Density and mean nearest-neighbour distance across a set of crystals that contain sulfur

Calculated with MACE-MPA-0 in MACE 0.3.16, the density and mean nearest-neighbour distance of 10 crystals that contain sulfur are collected in the table below. Unlike the other columns, the mean atomic mass comes from the formula rather than from the calculations.

| crystal | structure | density (g/cm³) | mean nearest-neighbour distance (Å) | mean atomic mass (u) |
|---|---|---|---|---|
| CaZn6CdS8 | P-42m | 3.751 | 2.41 | 50 |
| CsLaS2 | R-3m | 4.207 | 3.09 | 84 |
| Ge2TeS | Pm | 5.021 | 2.59 | 76 |
| BePbS2 | R3m | 5.176 | 2.31 | 70 |
| Al2In6Te7S | Amm2 | 5.388 | 2.87 | 104 |
| Li2S | Pn-3m | 1.044 | 2.28 | 15 |
| Zr2HfGeS8 | C222 | 3.920 | 2.48 | 58 |
| Zn5SeS4 | Immm | 5.191 | 2.53 | 53 |
| MgCr2S4 | spinel | 3.212 | 2.43 | 37 |
| CuAg2AsS4 | Aem2 | 4.671 | 2.32 | 60 |

Where the mean nearest-neighbour distance is larger, the mean atomic mass is usually higher too. The tendency does not hold for Zn5SeS4 and BePbS2. Of the two, Zn5SeS4 has the larger mean nearest-neighbour distance (2.53 Å against 2.31 Å), while its mean atomic mass is lower: 53 u against 70 u. The mean nearest-neighbour distance ranges from 2.28 Å for Li2S to 3.09 Å for CsLaS2.